### Formation energy, mean nearest-neighbour distance and density in crystals of space group Pmm2 that contain antimony, computed values

This table holds the formation energy, mean nearest-neighbour distance and density of 14 crystals of space group Pmm2 that contain antimony. The numbers come from r2SCAN calculations run in VASP.

```
crystal      formation energy (eV/atom)  mean nearest-neighbour distance (Å)  density (g/cm³)
Ni6Ag2BiSb                       0.2676                               2.4650            9.668
Al3SbAsP                        -0.4991                               2.4430            3.553
Ga2InSbAsP                      -0.3177                               2.4811            5.226
TaCd2SbAs4                      -0.0246                               2.5621            6.062
AlGa3SbAs3                      -0.4183                               2.4803            4.995
Au12Sn3Sb                        0.0108                               2.8627           15.226
GaAg6Sb                          0.0351                               2.8817            9.549
Ga4SbAs2N                       -0.1627                               2.3370            5.638
In4BiSbP2                       -0.1941                               2.6702            5.721
AlGaIn2Sb4                      -0.2282                               2.7186            5.263
AlGa3SbP3                       -0.4467                               2.4135            4.206
Al2Ga2SbAs3                     -0.4415                               2.4818            4.607
AlGa2InSb4                      -0.2266                               2.6858            5.220
Al5Sb3Te3                       -0.3821                               2.6306            4.281
```

Crystals with a higher formation energy tend to have a higher density as well. Not all crystals follow it. Ni6Ag2BiSb has a higher formation energy than Au12Sn3Sb, 0.2676 eV/atom versus 0.0108 eV/atom. Its density, however, is lower: 9.668 g/cm³ versus 15.226 g/cm³. Group the crystals by whether they contain aluminium. The 7 that do have a mean density of 4.589 g/cm³. Those that do not have a mean of 8.156 g/cm³. Some of these crystals are known only on paper. These calculations do not tell us which ones can be made.